Computed volume per atom and formation energy of crystals that contain thallium

Using VASP with PBE, the volume per atom and formation energy were calculated for 11 crystals that contain thallium, and the table below presents them side by side. Mean atomic mass is included for comparison, but it comes from the formula and not from the calculations.

| crystal | structure | volume per atom (Å³) | formation energy (eV/atom) | mean atomic mass (u) |
|---|---|---|---|---|
| CsTlBrCl | P4mm | 43.20 | −1.465 | 113 |
| CsTlBr3 | cubic perovskite | 40.55 | −1.201 | 115 |
| Mg2TlHgPt2Si2 | P3m1 | 20.83 | −0.343 | 112 |
| TlSe | zinc blende | 38.35 | −0.179 | 142 |
| Na2InTl | F-43m | 27.12 | −0.130 | 91 |
| Mg10TlPb | C2 | 23.68 | −0.018 | 55 |
| Tl2NiAuSn2 | Pna2_1 | 24.27 | −0.011 | 150 |
| TlPt5Pb | P4/mmm | 18.93 | 0.019 | 198 |
| PrTl6Ni2Cu4 | Cmm2 | 19.40 | 0.112 | 134 |
| Na3MnInTl | C222_1 | 27.87 | 0.171 | 74 |
| MgTl2N2 | R-3m | 16.19 | 0.299 | 92 |

The two ends of the table in formation energy are MgTl2N2, with 0.299 eV/atom, and CsTlBrCl, with −1.465 eV/atom, the former having the highest formation energy and the latter the lowest formation energy. Crystals with a larger volume per atom tend to have a lower formation energy, although this is a tendency rather than a strict rule. A counterexample is provided by Na3MnInTl, whose volume per atom of 27.87 Å³ is larger than the 20.83 Å³ of Mg2TlHgPt2Si2, while its formation energy (0.171 eV/atom) is nevertheless higher than the −0.343 eV/atom of Mg2TlHgPt2Si2.